## Formation energy, maximum atomic spin moment and volume per atom for a set of crystals that contain sodium

We consider here 8 crystals that contain sodium, whose formation energy, maximum atomic spin moment and volume per atom were computed with PBE+U in VASP and are listed in the table that follows.

<table>
<tr><th>crystal</th><th>formation energy (eV/atom)</th><th>max. spin moment of an atom (μB)</th><th>volume per atom (Å³)</th></tr>
<tr><td>Na4V2O7 (C2/m)</td><td>-2.300</td><td>0.00</td><td>14.95</td></tr>
<tr><td>Cs2NaVO4 (P2_1/m)</td><td>-2.309</td><td>0.00</td><td>20.49</td></tr>
<tr><td>KNa2VF6 (I4/mmm)</td><td>-2.970</td><td>1.90</td><td>17.37</td></tr>
<tr><td>Na2CoSe2O8 (C2/c)</td><td>-1.507</td><td>2.76</td><td>14.17</td></tr>
<tr><td>Na6MnO5 (I4mm)</td><td>-1.631</td><td>3.18</td><td>12.73</td></tr>
<tr><td>Na2V2CrO7 (P-42_1m)</td><td>-2.266</td><td>3.61</td><td>16.39</td></tr>
<tr><td>NaMnWO4 (P4_122)</td><td>-2.098</td><td>4.58</td><td>13.12</td></tr>
<tr><td>Na3Eu3GaAs4 (P6_3mc)</td><td>-0.826</td><td>6.75</td><td>27.50</td></tr>
</table>

Of the crystals in the table, Na3Eu3GaAs4 has the highest formation energy, at -0.826 eV/atom, and KNa2VF6 the lowest, at -2.970 eV/atom. Taken as a whole, the table shows the maximum atomic spin moment increasing with the formation energy, albeit not in every case. Compare Na2CoSe2O8 with Na2V2CrO7: the formation energy is higher for Na2CoSe2O8 (-1.507 eV/atom, against -2.266 eV/atom), whereas the maximum atomic spin moment is smaller (2.76 μB, against 3.61 μB). Consider Cs2NaVO4 and Na2V2CrO7. Their formation energies are nearly equal, -2.309 eV/atom against -2.266 eV/atom, whereas their maximum atomic spin moments, 0.00 μB against 3.61 μB, are not.